### Maximum atomic spin moment and gap between filled and empty levels across a set of point defects in crystals that contain oxygen

Here we collect 15 point defects in crystals that contain oxygen and list their maximum atomic spin moment and gap between filled and empty levels. All values were calculated with HSE06@PBE, using GPAW. The structures used here had already been relaxed with another method, PBE+D3(BJ).

| crystal | crystal structure | defect | max. spin moment of an atom (μB) | gap between filled and empty levels (eV) |
|---|---|---|---|---|
| HgO | P3_221 | N-doped, −0.75% biaxial strain in the (0001) plane, cell of 24 atoms | 0.3 | 1.6 |
| AlInO3 | R3m | 8.33% N | 0.2 | 0.7 |
| NaBH8O7 | P-1 | H vacancy (site 2 of 8), cell of 33 atoms | 0.3 | 2.1 |
| SnP2O6 | R3 | 25% Si | 0.1 | 1.5 |
| Bi2SO5 | Aem2 | Sn-doped, cell of 32 atoms | 0.3 | 1.4 |
| AlClO | Pmmn | P-doped, cell of 24 atoms | 0.2 | 1.2 |
| CdH2O2 | P-3m1 | 16.7% Ag | 0.5 | 2.0 |
| SbOF | Pnma | Se-doped, cell of 24 atoms | 0.3 | 1.0 |
| Ge2CO2 | I-4m2 | Ge vacancy, cell of 24 atoms | 0.4 | 1.4 |
| Si3As2O9 | P6_3/m | As vacancy, cell of 27 atoms | 0.5 | 1.6 |
| LaIO | P4/nmm | I vacancy, cell of 23 atoms | 0.0 | 0.5 |
| AlHO2 | Cmc2_1 | H vacancy, +0.8% biaxial strain in the (010) plane, cell of 31 atoms | 0.4 | 1.7 |
| SeO2 | Pmc2_1 | P-doped, cell of 24 atoms | 0.2 | 1.5 |
| Te6Br2O11 | Cmcm | O interstitial, cell of 39 atoms | 0.8 | 2.5 |
| Sb2O5 | Cmcm | N-doped, cell of 42 atoms | 0.3 | 1.8 |

The gap between filled and empty levels runs from 0.5 eV for the I vacancy in LaIO up to 2.5 eV for the O interstitial in Te6Br2O11. In most cases, going to a crystal with a larger maximum atomic spin moment also brings a larger gap between filled and empty levels. A counterexample is Se-doped SbOF, which has a larger maximum atomic spin moment than SnP2O6 with 25% Si (0.3 μB against 0.1 μB) and still a gap between filled and empty levels that is smaller (1.0 eV against 1.5 eV).